The table below lists 6 crystals of space group I4/mmm together with their volume per atom and elastic constant C12, all of which were calculated with PBE in VASP.

| crystal | volume per atom (Å³) | C12 (GPa) |
|---|---|---|
| Cs5Ca2As3 | 40.4 | 15 |
| SrC2 | 19.3 | 26 |
| Ba2ZrO4 | 17.4 | 53 |
| Ba2HfO4 | 17.1 | 55 |
| NbW2 | 16.7 | 167 |
| Ba2TiO4 | 15.8 | 69 |

If we order the crystals by volume per atom, we see that those with a larger volume per atom mostly have a lower elastic constant C12, though not in every case. Compare NbW2 with Ba2TiO4: NbW2 has the larger volume per atom, 16.7 Å³ against 15.8 Å³, while its elastic constant C12 of 167 GPa is higher than the 69 GPa of Ba2TiO4. NbW2 stands out with an elastic constant C12 of 167 GPa, the highest in the table, while the elastic constant C12 of Cs5Ca2As3, at 15 GPa, is the lowest. Along Ba2TiO4 69 GPa, Ba2ZrO4 53 GPa, Ba2HfO4 55 GPa, where only one element changes down its group, the elastic constant C12 changes direction along the way rather than moving steadily.